Calculated ionisation energy, minimum direct gap and electron affinity of 12 films that contain phosphorus are given below. Method: HSE06. Program: the unnamed code. Geometry relaxation was done separately, with r2SCAN.

| crystal | crystal structure | film | ionisation energy (eV) | minimum direct gap (eV) | electron affinity (eV) |
|---|---|---|---|---|---|
| SrCaCu2P2(11-20) | P-3m1 | 4.0 Å | 3.86 | 1.665 | 2.3 |
| AlInP2(11-20) | R3m | 4.0 Å | 6.22 | 2.941 | 3.4 |
| AlP(10-10) | wurtzite | 6.7 Å | 6.26 | 2.963 | 3.7 |
| Ba2Sr2P2O(100) | I4/mmm | 12.1 Å | 2.43 | 0.382 | 2.1 |
| CsCd4P3(11-20) | R-3m | 10.9 Å | 4.27 | 0.799 | 3.5 |
| RuPSe(010) | P2_1/c | 5.9 Å | 5.20 | 0.923 | 4.5 |
| GaIn3P4(010) | Cm | 10.2 Å | 5.64 | 1.981 | 3.9 |
| Sc2BiP(11-20) | P6_3/mmc | 5.7 Å | 4.41 | 0.374 | 4.1 |
| RhP2(100) | P2_1/c | 10.6 Å | 5.57 | 0.383 | 5.3 |
| Ga2In3As3P2(11-20) | R3m | 6.2 Å | 5.47 | 1.288 | 4.4 |
| Al3GaP2N2(11-20) | P3m1 | 3.5 Å | 6.41 | 3.625 | 2.8 |
| In6SbAs2P3(10-10) | P31m | 13.0 Å | 5.30 | 1.454 | 3.8 |

In most cases, the larger the minimum direct gap, the higher the ionisation energy. SrCaCu2P2(11-20) and RhP2(100) depart from this. The minimum direct gap of SrCaCu2P2(11-20) is larger (1.665 eV against 0.383 eV), but its ionisation energy is lower (3.86 eV against 5.57 eV). Crystals that contain aluminium (3 of them) average 3.176 eV in minimum direct gap. The remaining crystals average 1.028 eV. For Ba2Sr2P2O(100) and RhP2(100), minimum direct gap is almost the same (0.382 eV, 0.383 eV), while ionisation energy is clearly not (2.43 eV, 5.57 eV). Of the crystals listed, Al3GaP2N2(11-20) has the largest minimum direct gap and Sc2BiP(11-20) the smallest.